The distance to the site's neighbours and change in volume per atom of point defects in crystals that contain tantalum

Here are the distance to the site's neighbours and change in volume per atom I calculated for 10 point defects in crystals that contain tantalum, using MACE-MPA-0 as implemented in MACE 0.3.16.

| crystal | crystal structure | defect | mean distance to neighbours (Å) | change in volume (%) |
|---|---|---|---|---|
| Ti2TaVSi4 | Pmm2 | Nb-doped, cell of 32 atoms | 2.831 | 1.29 |
| Ta2Si3C5 | P3m1 | 20% B | 2.181 | 1.89 |
| ScTaO4 | I-4m2 | 12.5% F | 2.260 | 1.18 |
| TaMo2N3 | Pmm2 | 25% Nb | 2.231 | −0.06 |
| Zr3TaAl2C2 | P3m1 | N-doped, cell of 32 atoms | 2.272 | −0.76 |
| Li2ScTa | Pmm2 | 25% Zn | 2.925 | −2.70 |
| Na2TaNbO6 | R3 | Pb-doped, cell of 30 atoms | 2.628 | 2.21 |
| TaNb4N5 | Cm | 10% O | 2.265 | 0.31 |
| TaInSi2O8 | I-4m2 | Ti-doped, cell of 48 atoms | 2.145 | −1.65 |
| TaNbP2 | Cm | Hf-doped, cell of 36 atoms | 2.556 | 0.74 |

I looked for a link between the change in volume per atom and the distance to the site's neighbours, but within this table there is none that stands out. Pb-doped Na2TaNbO6 comes out with the largest change in volume per atom in the table (2.21 %), and Li2ScTa with 25% Zn with the smallest change in volume per atom (−2.70 %).